Lattice parameter a, density of states near the Fermi level and density of crystals of space group I4mm that contain cadmium

This table holds lattice parameter a, density of states near the Fermi level and density for 7 crystals of space group I4mm that contain cadmium, each obtained from PBEsol calculations run in the unnamed code.

| crystal | a (Å) | DOS within 0.2 eV of the Fermi level (states/eV per atom) | density (g/cm³) |
|---|---|---|---|
| HfVCd | 2.8575 | 0.99 | 10.5 |
| LuVCd | 3.5616 | 1.00 | 9.1 |
| SrCdOsO4 | 3.7904 | 0.38 | 8.2 |
| CdIrSi3 | 3.8628 | 0.38 | 8.0 |
| TiVCd | 2.7118 | 1.03 | 7.2 |
| SrCdRuO4 | 3.7802 | 0.45 | 6.8 |
| ScVCd | 2.8355 | 0.77 | 6.4 |

Mean density of states near the Fermi level: 0.95 states/eV per atom for the 4 entries that contain vanadium, 0.40 states/eV per atom for the rest. A larger lattice parameter a tends to go with a lower density of states near the Fermi level in this set. LuVCd and ScVCd go against this: LuVCd has the larger lattice parameter a (3.5616 Å against 2.8355 Å), yet its density of states near the Fermi level is higher, 1.00 states/eV per atom against 0.77 states/eV per atom.